## Minimum direct gaps of crystals of space group R-3: calculated values

We calculated the minimum direct gaps of 7 crystals of space group R-3 with PBE+U, running GPAW, and the values are set out in the table below. The crystal structures had been relaxed beforehand with PBEsol. Unlike the other columns, the mean atomic mass was not calculated but taken from the chemical formula.

```
crystal    mean atomic mass (u)  minimum direct gap (eV)
Li8HfO6                      22                    5.775
LiVF3                        23                    4.169
Li2TaAsO6                    37                    3.363
Li2TaNbO6                    38                    3.034
Li8PbO6                      24                    2.769
Li2TaVO6                     34                    1.880
LiTaF3                       49                    0.397
```

- The largest minimum direct gap in the table was that of Li8HfO6, 5.775 eV, and the smallest was that of LiTaF3, 0.397 eV.
- In most cases, a crystal with a higher mean atomic mass than another had a smaller minimum direct gap.
- This did not hold for Li2TaAsO6 and Li8PbO6. The mean atomic mass of Li2TaAsO6 was higher (37 u against 24 u), while its minimum direct gap was larger (3.363 eV against 2.769 eV).
- Similarly, Li2TaNbO6 showed a higher mean atomic mass than Li2TaVO6 (38 u and 34 u, respectively) and nevertheless a minimum direct gap that was larger (3.034 eV and 1.880 eV).
- The mean minimum direct gap was 2.168 eV for the 4 crystals that contain tantalum and 4.238 eV for the others.